**Point defects in crystals that contain silicon: change in volume per atom, substitution energy and distance to the site's neighbours**

The table covers 11 point defects in crystals that contain silicon. Its columns give the change in volume per atom, substitution energy and distance to the site's neighbours, as calculated with PET-OMat-S in UPET.

| crystal | crystal structure | defect | change in volume (%) | substitution energy (eV) | mean distance to neighbours (Å) |
|---|---|---|---|---|---|
| WSiC2 | P3m1 | P-doped, −0.5% biaxial strain in the (0001) plane, cell of 32 atoms | 1.6 | 1.08 | 2.17 |
| ThTc2Si2 | I4/mmm | Sr-doped, +1.6% biaxial strain in the (001) plane, cell of 25 atoms | 1.3 | 1.68 | 3.33 |
| SiC | Pmma | Al-doped, cell of 32 atoms | 0.8 | −0.03 | 1.98 |
| TiNb2MoSi8 | C222 | Ge-doped, cell of 24 atoms | 0.8 | 0.45 | 2.86 |
| Si | diamond | Ga-doped, cell of 54 atoms | 0.5 | 0.44 | 2.39 |
| Ti4Si7Ge | C2 | Ta-doped, cell of 24 atoms | 0.5 | 0.24 | 2.87 |
| LuRu2Si2 | I4/mmm | Ni-doped, cell of 25 atoms | −0.5 | 2.27 | 2.42 |
| Cr3Si | Fm-3m | Ni-doped, cell of 32 atoms | −0.7 | −0.37 | 2.50 |
| Pd2SiGe | Pmc2_1 | C-doped, cell of 32 atoms | −1.3 | 4.13 | 2.60 |
| Si3Sn | R3m | Ga-doped, cell of 28 atoms | −1.6 | −0.29 | 2.40 |
| SiGe5 | P3m1 | B-doped, cell of 24 atoms | −3.6 | 0.95 | 2.18 |

In this table, the substitution energy and the distance to the site's neighbours show no clear relation. The substitution energy of C-doped Pd2SiGe is 4.13 eV. This is the highest value in the table. The substitution energy of Ni-doped Cr3Si is the lowest, at −0.37 eV.